## Density, minimum optical phonon frequency and elastic constant C12 of crystals that contain tantalum

The table lists the density, minimum optical phonon frequency and elastic constant C12 of 12 crystals that contain tantalum, calculated with PET-OMAD-S in UPET.

| crystal | structure | density (g/cm³) | min. optical phonon at Γ (cm⁻¹) | C12 (GPa) |
|---|---|---|---|---|
| TaMoN2 | P4/mmm | 12.39 | -341.9 | 361.86 |
| HfTaV2N4 | P3m1 | 11.14 | 50.7 | 178.91 |
| Ta3Si5 | P4/mmm | 9.58 | 52.1 | 271.75 |
| Ta6AlSiC4 | P-6m2 | 12.80 | 52.5 | 126.98 |
| TaWMo3N5 | P3m1 | 11.89 | 67.0 | 202.22 |
| TaNb5CN5 | P3m1 | 9.46 | 80.2 | 176.30 |
| Ta4W5 | P-3m1 | 18.42 | 88.3 | 188.08 |
| Ta2AgRu | I4/mmm | 14.82 | 115.3 | 218.07 |
| HfTa2C3 | I4/mmm | 14.11 | 126.7 | 246.57 |
| TaVSiC | R3m | 9.02 | 137.9 | 137.27 |
| TaCuRu2 | Heusler | 13.30 | 152.5 | 219.10 |
| ZrTa2N3 | P-62m | 11.84 | 169.7 | 193.08 |

The highest minimum optical phonon frequency belongs to ZrTa2N3 (169.7 cm⁻¹), the lowest minimum optical phonon frequency to TaMoN2 (-341.9 cm⁻¹). The density and the minimum optical phonon frequency show no clear relation in this table. Phonon frequencies listed as negative are imaginary. A structure with such a mode is not stable in the form given.